### Results for sulfur-doped crystals: substitution energy, gap between filled and empty levels and maximum atomic spin moment

This table holds calculated values of substitution energy, gap between filled and empty levels and maximum atomic spin moment for 9 sulfur-doped crystals. The calculations used PBE and were run in Quantum ESPRESSO.

```
crystal,crystal structure,defect,substitution energy (eV),gap between filled and empty levels (eV),max. spin moment of an atom (μB)
CrF3,R-3c,"S-doped, cell of 32 atoms",4.331,0.83,2.4
MgF2,P4_2/mnm,"S-doped, +1.5% biaxial strain in the (001) plane, cell of 24 atoms",6.843,1.04,0.5
Mg2ZnCl6,–,"S-doped, sheet, cell of 27 atoms",2.624,0.65,0.5
Ca3PbF8,Pm-3m,"S-doped, cell of 24 atoms",6.133,0.51,0.4
Na4AgCl5,Immm,"S-doped, cell of 30 atoms",2.337,0.15,0.3
Li16Nb2N8O,R-3,"S-doped, cell of 27 atoms",0.943,0.31,0.1
SiGe3N4O2,P1,"S-doped, cell of 30 atoms",2.767,0.00,0.1
Si2N2O,Cmc2_1,"S-doped, cell of 40 atoms",4.900,1.02,0.1
Si5GeN8,Pm,"S-doped, cell of 28 atoms",4.581,0.65,0.0
```

S-doped MgF2 reaches the largest gap between filled and empty levels in the table (1.04 eV), while S-doped SiGe3N4O2 has the smallest (0.00 eV). The table shows a tendency for the substitution energy to rise along with the gap between filled and empty levels.

S-doped CrF3 and S-doped Ca3PbF8 go against this tendency. S-doped CrF3 has the larger gap between filled and empty levels (0.83 eV against 0.51 eV), yet its substitution energy, 4.331 eV, is lower than that of S-doped Ca3PbF8, 6.133 eV. Averaged over the 3 crystals that contain fluorine, the gap between filled and empty levels is 0.79 eV. The remaining crystals average 0.46 eV. All defects are treated as neutral. Their energies refer to exchange of atoms with the pure elements.